### Calculated outward shift of the neighbours and density of states near the Fermi level of point defects in crystals that contain calcium

We calculated the outward shift of the neighbours and density of states near the Fermi level of 14 point defects in crystals that contain calcium with PBE, using the unnamed plane-wave code. The results are collected in the table.

```
crystal      crystal structure                                             defect  mean outward shift of neighbours (Å)  DOS within 0.4 eV of the Fermi level (states/eV per atom)
CaTl                 CsCl type                       Tl vacancy, cell of 31 atoms                                 -0.04                                                        0.6
SrCaCu10                P6/mmm  Ca-on-Cu antisite (site 1 of 3), cell of 36 atoms                                  0.15                                                        0.4
BaCaAl4                   Pmmm                Al-on-Ca antisite, cell of 24 atoms                                  0.24                                                        0.5
Ca3VAs2C                 P-6m2                 As-on-C antisite, cell of 28 atoms                                  0.51                                                        0.7
CaZn4CdGe2                R-3m                Zn-on-Ge antisite, cell of 32 atoms                                  0.12                                                        0.3
Ca3Cu2Cl2O4             I4/mmm                        O vacancy, cell of 43 atoms                                 -0.09                                                        0.1
CaLaCu4Ge4                C2/m         Cu vacancy (site 2 of 2), cell of 29 atoms                                 -0.09                                                        0.4
Ca3ZnCu2O6                P2/m                Zn-on-Cu antisite, cell of 24 atoms                                  0.03                                                        0.1
CaAg4Bi2                  R-3m                Ca-on-Bi antisite, cell of 28 atoms                                  0.07                                                        0.2
CaCu5                   P6/mmm         Cu vacancy (8-fold site), cell of 35 atoms                                  0.01                                                        0.4
Ca3Al2Ge2                 Immm        Ca vacancy (12-fold site), cell of 34 atoms                                 -0.01                                                        0.3
CaRh2              cubic Laves                Rh-on-Ca antisite, cell of 24 atoms                                 -0.10                                                        1.1
CaLaSn                P6_3/mmc                       La vacancy, cell of 35 atoms                                 -0.07                                                        0.7
CaMgHf2P4               P4/mmm                Mg-on-Hf antisite, cell of 64 atoms                                  0.08                                                        0.3
```

The outward shift of the neighbours ranges from -0.10 Å for the Rh-on-Ca antisite in CaRh2 to 0.51 Å for the As-on-C antisite in Ca3VAs2C. Knowing the outward shift of the neighbours of a crystal in this table tells little about its density of states near the Fermi level.